# Results for films that contain gallium, band gap and electron affinity

Here are the calculated band gap and electron affinity for 12 films that contain gallium, obtained with r2SCAN+rVV10 in VASP 6.6.1. Before these calculations, the structures were relaxed with PBE, a different method.

```
crystal              crystal structure                    film  band gap (eV)  electron affinity (eV)
Sc4Al3Ga2N9(10-10)                   –  8 Å, Ga at the surface          0.241                    5.21
Al3GaSb3As(11-20)                  R3m                   6.5 Å          0.296                    4.87
AlGaAsN(11-20)                     R3m                   5.4 Å          0.514                    4.76
Ga3SbAs2(010)                     Imm2                  18.8 Å          0.628                    4.19
AlGa2N3(11-20)                    P3m1                   4.8 Å          1.572                    4.09
Ga3SbP2(010)                      Imm2                  12.2 Å          0.679                    4.09
GaAlSb2(11-20)                    P3m1                   8.8 Å          1.161                    3.99
AlGa2Sb2As(010)                   Imm2                   8.6 Å          0.951                    3.97
GaN(10-10)                    wurtzite                   5.6 Å          2.082                    3.88
GaInSb2(11-20)                    P3m1                   9.1 Å          1.109                    3.88
GaAlN2(11-20)                     P3m1                   4.8 Å          1.862                    3.83
Al5Ga3In2N10(11-20)                  –  8 Å, In at the surface          1.561                    3.80
```

The electron affinity is largest for Sc4Al3Ga2N9(10-10) (5.21 eV) and smallest for Al5Ga3In2N10(11-20) (3.80 eV). In most cases, the crystal with the larger band gap has the smaller electron affinity. Not every pair follows the tendency. AlGa2N3(11-20) has a larger band gap than GaInSb2(11-20) (1.572 eV against 1.109 eV), yet its electron affinity of 4.09 eV is larger than the 3.88 eV of GaInSb2(11-20).